Data set: Fermi velocity and density of states near the Fermi level of crystals that contain tin

We calculate the Fermi velocity and density of states near the Fermi level of 10 crystals that contain tin with LAK, running VASP 6.6.1, and collect the results in this table. The crystal structures come from an earlier relaxation with PBEsol.

| crystal | structure | mean Fermi velocity (×10⁵ m/s) | DOS within 0.2 eV of the Fermi level (states/eV per atom) |
|---|---|---|---|
| Ge3Sn | Fm-3m | 12.477 | 0.52 |
| HgSnAsN | R3m | 3.940 | 0.45 |
| NaSn2 | I4/mmm | 8.928 | 0.44 |
| NiCuSn | I4mm | 7.496 | 0.37 |
| CaCdSn2 | Amm2 | 7.092 | 0.37 |
| SrCdSn2 | Amm2 | 7.433 | 0.35 |
| CuAgPtSn | F-43m | 11.328 | 0.29 |
| MnRh2Sn | Heusler | 7.258 | 0.25 |
| HgSnS2 | P4/mmm | 8.951 | 0.20 |
| TiSnN2 | R-3m | 2.920 | 0.15 |

The Fermi velocity and the density of states near the Fermi level show no clear relation in this table. The table's highest density of states near the Fermi level belongs to Ge3Sn (0.52 states/eV per atom), its lowest to TiSnN2 (0.15 states/eV per atom).